For 13 crystals that contain tantalum, the formation energy, density and mean nearest-neighbour distance were calculated with PBE using VASP 6.6.1, and the results are collected in the table below. The mean atomic mass listed here requires no calculation beyond averaging the atomic masses in the formula.

| crystal | formation energy (eV/atom) | density (g/cm³) | mean nearest-neighbour distance (Å) | mean atomic mass (u) |
|---|---|---|---|---|
| Ta3Nb3Sb2 (R32) | −0.191 | 11.91 | 2.725 | 133.1 |
| HfTa2C3 (Immm) | −0.797 | 13.75 | 2.253 | 96.1 |
| Ta2NbP3 (P-6) | −0.404 | 8.39 | 2.440 | 91.3 |
| ScTaInC (P3m1) | −0.538 | 8.63 | 2.437 | 88.2 |
| TaSi2 (P6_422) | −0.473 | 8.95 | 2.583 | 79.0 |
| HfTa2Nb4N7 (C2/m) | −1.110 | 10.94 | 2.185 | 72.1 |
| Sr2TaS2O2 (Imm2) | −2.139 | 5.38 | 2.348 | 64.6 |
| Rb2TaNbS6 (Fm-3m) | −0.970 | 4.52 | 2.646 | 63.7 |
| TaNbVN3 (P-6) | −1.085 | 9.40 | 2.064 | 61.1 |
| Sr2TaRuO6 (P4/mmm) | −2.456 | 7.04 | 2.134 | 55.3 |
| NaLiTa2O6 (P4/mmm) | −2.617 | 6.47 | 2.147 | 48.8 |
| TaV5N6 (P-6m2) | −1.141 | 7.93 | 2.089 | 43.3 |
| TaSi8SnC10 (Pm) | −0.012 | 4.68 | 1.919 | 32.2 |

- The density and the mean atomic mass broadly rise together: entries whose density is higher mostly have a mean atomic mass that is higher too.
- An exception is TaV5N6 compared with Rb2TaNbS6: although the density of TaV5N6 is higher (7.93 g/cm³ against 4.52 g/cm³), its mean atomic mass is lower (43.3 u against 63.7 u).
- Despite its heavier atoms, Rb2TaNbS6 is less dense than TaV5N6, since its volume per atom of 23.4 Å³ exceeds the 9.1 Å³ of TaV5N6 by enough to outweigh the difference in mass.

With PBE, calculated volumes are generally slightly too large, and densities correspondingly slightly too low.